Using PBEsol in VASP, I worked out the density, mean nearest-neighbour distance and formation energy for 12 crystals that contain phosphorus, and these calculated values make up the table below. The mean atomic mass was not calculated but simply worked out from each formula.

| crystal | density (g/cm³) | mean nearest-neighbour distance (Å) | mean atomic mass (u) | formation energy (eV/atom) |
|---|---|---|---|---|
| BaSrPt2AsP (P3m1) | 8.49 | 2.713 | 120 | -1.0109 |
| CsW2P2 (I4/mmm) | 8.33 | 2.712 | 113 | -0.2663 |
| Cs2HfPCl (P-6m2) | 4.41 | 3.031 | 102 | -0.7222 |
| GaInSbP (Pmc2_1) | 5.24 | 2.480 | 84 | -0.1653 |
| Ga3In2As3P2 (Cm) | 5.10 | 2.433 | 73 | -0.2706 |
| HfNi4P2 (P4_2/mnm) | 9.58 | 2.288 | 68 | -0.8661 |
| CaIn2P2 (P6_3/mmc) | 4.55 | 2.664 | 66 | -0.6080 |
| Y4P2O3 (P-6m2) | 4.83 | 2.400 | 52 | -2.4996 |
| Sc5GaP6 (P4/mmm) | 3.68 | 2.605 | 40 | -1.2422 |
| Cr3P4 (Immm) | 5.59 | 2.318 | 40 | -0.4063 |
| CaP3 (C2/m) | 2.87 | 2.364 | 33 | -0.6788 |
| Al6GaBP8 (P1) | 2.66 | 2.241 | 31 | -0.4538 |

The density ranges from 2.66 g/cm³ for Al6GaBP8 up to 9.58 g/cm³ for HfNi4P2. In most cases a higher mean atomic mass goes with a higher density.

Cs2HfPCl and Cr3P4 are a case where the tendency fails, since Cs2HfPCl has the higher mean atomic mass (102 u compared with 40 u) but a density that is lower (4.41 g/cm³ compared with 5.59 g/cm³). The volume per atom of Cs2HfPCl is 38.4 Å³, whereas that of Cr3P4 is 11.9 Å³. This is why Cs2HfPCl is less dense even though its atoms are heavier, as density is simply the mean atomic mass divided by the volume per atom.

These results do not show whether all of the crystals can be made in practice, and some of them have only been proposed on paper.